### Results for crystals that contain nickel: densities of states at the Fermi level

This table lists the densities of states at the Fermi level of 10 crystals that contain nickel, calculated with r2SCAN in the unnamed plane-wave code. All geometries were relaxed with PBEsol first, and the values here were calculated on those. The mean atomic mass isn't a calculated result. It follows directly from the formula.

| crystal | structure | mean atomic mass (u) | DOS at the Fermi level (states/eV per atom) |
|---|---|---|---|
| Hf2CoNi3Si4 | Cm | 70.43 | 0.68 |
| VNiCu | Imm2 | 57.73 | 0.61 |
| NiSbO3 | P4mm | 45.69 | 0.35 |
| NiPtSiGe | Pmn2_1 | 88.62 | 0.29 |
| Y2MnNiPb2 | P-4m2 | 117.64 | 0.26 |
| NiSi | Pnma | 43.39 | 0.25 |
| NiPdPt2Si4 | Pm | 83.45 | 0.25 |
| NiPdSi2 | P2_1 | 55.32 | 0.23 |
| NiPt2IrSi4 | Pm | 94.18 | 0.23 |
| CoNi3Si4 | R3 | 43.42 | 0.21 |

The highest density of states at the Fermi level in the table belongs to Hf2CoNi3Si4, at 0.68 states/eV per atom, and the lowest density of states at the Fermi level belongs to CoNi3Si4, at 0.21 states/eV per atom. In this table, the mean atomic mass and the density of states at the Fermi level don't seem to be related in any clear way.